Results for the density, volume per atom and minimum optical phonon frequency of crystals that contain selenium

Calculations with MACE-MPA-0 in MACE 0.3.16 gave the density, volume per atom and minimum optical phonon frequency for 10 crystals that contain selenium, which are tabulated below.

| crystal | density (g/cm³) | volume per atom (Å³) | min. optical phonon at Γ (cm⁻¹) |
|---|---|---|---|
| SiSnSe4 (F-43m) | 1.96 | 65.4 | -101 |
| Sn2Pb2Te3Se (P4/mmm) | 7.01 | 33.0 | -87 |
| Sc2Ge2Te4Se (Cm) | 5.38 | 28.3 | -64 |
| Zr2HfTiSe8 (I-42m) | 5.99 | 24.0 | 14 |
| LiTa2AgSe6 (R3) | 6.90 | 22.9 | 27 |
| Mg3Zn5Se8 (Pm) | 4.27 | 25.1 | 50 |
| CdPbSeS (R3m) | 7.10 | 25.2 | 52 |
| InMo4Se8 (F-43m) | 6.62 | 21.8 | 59 |
| FeSe2 (Pnnm) | 7.25 | 16.3 | 113 |
| Nb2SeS (P-6m2) | 7.41 | 16.6 | 122 |

The minimum optical phonon frequency tended to fall as the volume per atom rose. The tendency did not hold for CdPbSeS compared with Zr2HfTiSe8: with a larger volume per atom (25.2 Å³ against 24.0 Å³), CdPbSeS had a higher minimum optical phonon frequency, 52 cm⁻¹ against 14 cm⁻¹. The largest volume per atom in the table was found for SiSnSe4, at 65.4 Å³, and the smallest for FeSe2, at 16.3 Å³. In the phonon table, negative frequencies denoted imaginary modes, which indicated that the structure was not stable in this form.